## The work function and density of states near the Fermi level of films that contain gold

For 15 films that contain gold, the following table gives the work function and density of states near the Fermi level as calculated with PBEsol in CP2K 2026.2.

| crystal | crystal structure | film | work function (eV) | DOS within 0.2 eV of the Fermi level (states/eV per atom) |
|---|---|---|---|---|
| Ag4Au2Pd21(10-11) | – | 11 Å, Au at the surface | 5.2 | 1.58 |
| Y2AuIrPb2(110) | – | 10 Å, Ir at the surface | 3.6 | 0.55 |
| In4Au3Sn8(001) | – | 10 Å, In at the surface | 4.0 | 0.52 |
| Y3Mg3Tl2Au(10-10) | – | 13 Å, Au at the surface | 3.1 | 0.46 |
| AuSn(11-20) | NiAs type | 4.3 Å | 4.0 | 0.45 |
| Au2PdSn(10-10) | – | 8 Å, Pd at the surface | 5.3 | 0.44 |
| CuAuSn2(11-20) | P-3m1 | 8.5 Å | 4.6 | 0.44 |
| CuAuSnSb(10-10) | – | 7 Å, Sb at the surface | 4.9 | 0.43 |
| Au5Sn(10-10) | R32 | 7.4 Å | 5.0 | 0.41 |
| K2Au3(100) | Immm | 4.8 Å | 3.6 | 0.40 |
| Au3Sn8Sb4(001) | – | 10 Å, Sb at the surface | 4.2 | 0.39 |
| Mg2Al3Ga5Au5(110) | – | 11 Å, Mg at the surface | 4.4 | 0.38 |
| Al3Ga5In2Au5(110) | – | 11 Å, In at the surface | 4.5 | 0.32 |
| AlGaAu(110) | – | 11 Å, Al at the surface | 4.8 | 0.30 |
| Mg3Au2B10(10-11) | – | 11 Å, Au at the surface | 4.7 | 0.17 |

The density of states near the Fermi level ranges from 0.17 states/eV per atom for Mg3Au2B10(10-11) to 1.58 states/eV per atom for Ag4Au2Pd21(10-11). Comparing the work function with the density of states near the Fermi level, we see no consistent pattern in this table.